Calculated effective hole mass and minimum direct gap of 10 crystals that contain selenium (TASK, GPAW). Structures were relaxed beforehand with r2SCAN+D3(BJ). Unlike the other columns, the mean atomic mass is taken from the formula.

| crystal | structure | hole mass (mₑ) | minimum direct gap (eV) | mean atomic mass (u) |
|---|---|---|---|---|
| WMo3Se2S6 | Cm | 0.7 | 1.7 | 68.5 |
| GeSn2Se6 | P-31m | 0.4 | 1.4 | 87.1 |
| SeI2 | rutile | 1.4 | 1.5 | 110.9 |
| SnSe2 | CdI2 type | 0.9 | 1.9 | 92.2 |
| Zr3Se2S4 | P-1 | 0.8 | 1.9 | 62.2 |
| InSe | C2/m | 0.4 | 2.1 | 96.9 |
| GaSe | C2/m | 0.3 | 2.6 | 74.3 |
| Sb4Te4SeS | P2/m | 0.1 | 0.6 | 110.8 |
| Ga2TeSe | P6_3mc | 0.4 | 1.6 | 86.5 |
| GeSnSe3S | P3m1 | 0.5 | 1.2 | 76.7 |

SeI2 has the largest effective hole mass (1.4 mₑ), Sb4Te4SeS the smallest effective hole mass (0.1 mₑ). Here the minimum direct gap says little about the effective hole mass.